Table of Young's modulus, bulk modulus and density for crystals of space group Pm

This table holds calculated Young's modulus, bulk modulus and density for 11 crystals of space group Pm. The method is PET-MAD-S 1.6, and the program is UPET. The column with the mean atomic mass needs no calculation. The formula fixes it.

| crystal | Young's modulus (GPa) | bulk modulus (GPa) | density (g/cm³) | mean atomic mass (u) |
|---|---|---|---|---|
| Ga2Tl2SeS3 | 45.90 | 26.62 | 6.19 | 90 |
| InCu3Ag2Sn2 | 52.39 | 80.14 | 8.80 | 95 |
| LiAg5Sn2 | 61.65 | 67.68 | 8.77 | 98 |
| GaAs2N3 | 72.43 | 47.89 | 5.12 | 44 |
| AlGaInAs2P | 92.50 | 65.72 | 4.57 | 65 |
| Al12Sb2As9P | 95.76 | 64.68 | 3.71 | 53 |
| Hf2Ge3SnN8 | 100.98 | 105.26 | 6.60 | 58 |
| GaIn3AsN3 | 109.76 | 108.59 | 6.50 | 66 |
| HfSiGe3SnN8 | 128.07 | 138.94 | 5.83 | 47 |
| Ti2V2Si3Ge | 219.91 | 150.20 | 5.20 | 44 |
| Hf2TiTaSi8 | 232.30 | 137.40 | 7.36 | 68 |

The density ranges from 3.71 g/cm³ for Al12Sb2As9P up to 8.80 g/cm³ for InCu3Ag2Sn2. Crystals with a higher density mostly have a higher mean atomic mass too.

Compare HfSiGe3SnN8 and AlGaInAs2P. The density of HfSiGe3SnN8 is higher, 5.83 g/cm³ against 4.57 g/cm³, but its mean atomic mass is lower: 47 u against 65 u. AlGaInAs2P is less dense than HfSiGe3SnN8 despite its heavier atoms. The whole effect comes from the volume per atom, 23.782 Å³ for AlGaInAs2P and 13.333 Å³ for HfSiGe3SnN8, because density is mean atomic mass over that volume. Another pair that does not fit is Ti2V2Si3Ge and Al12Sb2As9P. With 5.20 g/cm³ against 3.71 g/cm³, Ti2V2Si3Ge has the higher density. Its mean atomic mass, however, is lower: 44 u for Ti2V2Si3Ge against 53 u for Al12Sb2As9P. Why is Al12Sb2As9P less dense than Ti2V2Si3Ge when its atoms are heavier? Density is mean atomic mass divided by volume per atom, and the volume per atom of Al12Sb2As9P is 23.736 Å³, against 14.155 Å³ for Ti2V2Si3Ge. That larger volume decides it.